### Crystals that contain lanthanum, c-axis product of resistivity and mean free path and Poisson's ratio

We calculated c-axis product of resistivity and mean free path and Poisson's ratio for 6 crystals that contain lanthanum with PBEsol, running VASP 6.6.1. The values follow.

\begin{tabular}{lrrr}
\hline
crystal & structure & c-axis product of resistivity and mean free path (×10⁻¹⁶ Ω m²) & Poisson's ratio \\
\hline
LaIr2Si2 & I4/mmm & 11.0 & 0.2318 \\
LaZrN2 & R-3m & 12.7 & 0.2376 \\
LaRu2P2 & I4/mmm & 8.3 & 0.2471 \\
LaIrSi3 & I4mm & 19.0 & 0.2745 \\
LaGaRu & P4/nmm & 26.1 & 0.3493 \\
LaGa3Rh & I4mm & 19.7 & 0.3545 \\
\hline
\end{tabular}

Of all entries, LaGa3Rh has the highest Poisson's ratio (0.3545) and LaIr2Si2 the lowest (0.2318). Where the c-axis product of resistivity and mean free path is larger, the Poisson's ratio is mostly higher too. An exception is LaIr2Si2. Its c-axis product of resistivity and mean free path, 11.0 ×10⁻¹⁶ Ω m², is larger than that of LaRu2P2, 8.3 ×10⁻¹⁶ Ω m², but its Poisson's ratio, 0.2318, is lower than the 0.2471 of LaRu2P2.